We calculate the change in volume per atom and density of states near the Fermi level of 10 point defects in crystals that contain aluminium with PBE, using Quantum ESPRESSO, and collect the results below.

| crystal | crystal structure | defect | change in volume (%) | DOS within 0.4 eV of the Fermi level (states/eV per atom) |
|---|---|---|---|---|
| AlRh | CsCl type | 25% Pt | 2.4 | 0.45 |
| Al2Pt | antifluorite | Si-doped, cell of 24 atoms | -0.7 | 0.39 |
| Nb4AlC3 | P6_3/mmc | 4.17% Hf | 0.4 | 0.27 |
| Al3Ni2 | R-3m | 25% Pd | 3.9 | 0.64 |
| Al3Ir | P6_3/mmc | 16.7% Zn | 0.0 | 0.17 |
| Ti3Al2MoN2 | P3m1 | O-doped, cell of 32 atoms | -0.1 | 0.52 |
| Hf5Al2C3 | R-3m | 16.7% B | 1.3 | 0.36 |
| AlCuPt2 | P4/mmm | 25% Ag | 2.6 | 0.22 |
| AlCu | NiAs type | 25% Au | 7.1 | 0.28 |
| Al | fcc | 6.25% In | 4.0 | 0.40 |

The density of states near the Fermi level gives no useful indication of the change in volume per atom here. Al3Ni2 with 25% Pd has the highest density of states near the Fermi level in the table, at 0.64 states/eV per atom, and Al3Ir with 16.7% Zn the lowest, at 0.17 states/eV per atom.